We calculated the work function and density of states near the Fermi level of 14 films that contain ruthenium with PBE, using VASP, and list them in the table. The crystal structures had been relaxed beforehand with a different method, PBEsol.

```
crystal	crystal structure	film	work function (eV)	DOS within 0.2 eV of the Fermi level (states/eV per atom)
Al2RuN3(010)	Pmmn	8.3 Å	3.86	0.511
ScRu(110)	CsCl type	6.7 Å	4.21	1.145
TaVRu2(110)	P4/mmm	4.1 Å	4.45	1.260
CoRu2Sn(110)	Heusler	4.3 Å	4.54	1.529
TiGaNiRu(110)	P4mm	6.5 Å	4.57	0.493
AlRu(110)	CsCl type	6.3 Å	4.69	0.911
Rh4Ru(311)	–	11 Å, Ru at the surface	4.69	1.553
ZnRu2Si(110)	P4/mmm	8.2 Å	4.71	1.036
RuO2(110)	Pa-3	6.8 Å	4.85	0.615
Ru2P(010)	Pnma	5.8 Å	4.86	1.129
NiRuSi4(100)	C2/m	18.6 Å	4.98	0.313
RuB2(100)	Pmmn	8.5 Å	5.05	0.292
Co3Ru(0001)	P6_3/mmc	8.0 Å	5.06	1.833
IrRu(110)	P4/mmm	9.5 Å	5.22	1.292
```

For these crystals, there is no evident connection between the work function and the density of states near the Fermi level. The comparison of CoRu2Sn(110) with TiGaNiRu(110) shows that a similar work function (4.54 eV and 4.57 eV) does not imply a similar density of states near the Fermi level (1.529 states/eV per atom and 0.493 states/eV per atom). Of the crystals in the table, IrRu(110) has the largest work function, at 5.22 eV, while Al2RuN3(010) has the smallest, at 3.86 eV.